**The maximum gap near the Fermi level and substitution energy of point defects in crystals that contain cadmium from calculation**

The calculations used LDA as implemented in GPAW 26.7.0. They were carried out for 9 point defects in crystals that contain cadmium. The table gives the resulting maximum gap near the Fermi level and substitution energy.

```json
[
  {"crystal": "CdSe", "crystal structure": "zinc blende", "defect": "P-doped, cell of 32 atoms", "max. gap near the Fermi level (eV)": 0.39, "substitution energy (eV)": 1.868},
  {"crystal": "BaCdAsF", "crystal structure": "P4/nmm", "defect": "In-doped, cell of 32 atoms", "max. gap near the Fermi level (eV)": 0.45, "substitution energy (eV)": 0.775},
  {"crystal": "ZnCdSn2O6", "crystal structure": "R3", "defect": "Cu-doped, cell of 40 atoms", "max. gap near the Fermi level (eV)": 0.46, "substitution energy (eV)": 2.223},
  {"crystal": "CdTe", "crystal structure": "zinc blende", "defect": "Hg-doped, cell of 32 atoms", "max. gap near the Fermi level (eV)": 0.50, "substitution energy (eV)": 0.415},
  {"crystal": "Zn2Cd3TeS4", "crystal structure": "R3m", "defect": "Be-doped, cell of 30 atoms", "max. gap near the Fermi level (eV)": 0.52, "substitution energy (eV)": -0.275},
  {"crystal": "MgZn4CdO6", "crystal structure": "P3m1", "defect": "S-doped, cell of 36 atoms", "max. gap near the Fermi level (eV)": 0.60, "substitution energy (eV)": 2.387},
  {"crystal": "ZnCdSeS", "crystal structure": "P3m1", "defect": "In-doped, cell of 36 atoms", "max. gap near the Fermi level (eV)": 0.89, "substitution energy (eV)": 1.052},
  {"crystal": "ZnCdTe2", "crystal structure": "P-4m2", "defect": "Bi-doped, cell of 32 atoms", "max. gap near the Fermi level (eV)": 1.02, "substitution energy (eV)": 2.165},
  {"crystal": "ZnCd3S4", "crystal structure": "P-43m", "defect": "In-doped, cell of 32 atoms", "max. gap near the Fermi level (eV)": 1.04, "substitution energy (eV)": 0.929}
]
```

The largest maximum gap near the Fermi level in the table belongs to In-doped ZnCd3S4, with 1.04 eV. The smallest belongs to P-doped CdSe, with 0.39 eV. Sorting the crystals by maximum gap near the Fermi level does not put them in any clear order of substitution energy. The mean maximum gap near the Fermi level is 0.76 eV for the 6 crystals that contain zinc. For the rest it is 0.45 eV. Each defect is neutral. Its energy counts exchanged atoms against the pure elements.